This table summarizes bulk modulus and maximum zone-centre phonon frequency without LO shift of 9 crystals of space group Cm that contain silver, as computed at the MACE-MPA-0 level with MACE. The mean atomic mass is not a calculated result but follows from the formula.

<table>
<tr><th>crystal</th><th>bulk modulus (GPa)</th><th>max. phonon at Γ, no LO shift (cm⁻¹)</th><th>mean atomic mass (u)</th></tr>
<tr><td>InCd2AgSe4</td><td>39</td><td>197.17</td><td>95</td></tr>
<tr><td>Na3Tl2Ag3Se4</td><td>18</td><td>239.60</td><td>93</td></tr>
<tr><td>Ni3Ag2Sn2</td><td>83</td><td>214.87</td><td>90</td></tr>
<tr><td>InCoAgSe3</td><td>42</td><td>215.28</td><td>86</td></tr>
<tr><td>Zn2InAgSe4</td><td>48</td><td>215.84</td><td>84</td></tr>
<tr><td>MgInAgSe3</td><td>42</td><td>264.01</td><td>81</td></tr>
<tr><td>Mg2InAgSe4</td><td>42</td><td>275.18</td><td>73</td></tr>
<tr><td>NiCu4Ag</td><td>130</td><td>226.31</td><td>70</td></tr>
<tr><td>Al5NiCu2Ag2</td><td>103</td><td>330.62</td><td>54</td></tr>
</table>

A higher mean atomic mass mostly goes with a lower bulk modulus, though not in every case. An exception is Ni3Ag2Sn2, whose mean atomic mass of 90 u exceeds that of MgInAgSe3 (81 u), yet whose bulk modulus (83 GPa) is higher than that of MgInAgSe3 (42 GPa).

An additional deviation involves Zn2InAgSe4 and Mg2InAgSe4. Despite a higher mean atomic mass of 84 u against 73 u for Mg2InAgSe4, Zn2InAgSe4 has a bulk modulus of 48 GPa, which is higher than the value of 42 GPa for Mg2InAgSe4. Bulk moduli range from 18 GPa for Na3Tl2Ag3Se4 to 130 GPa for NiCu4Ag.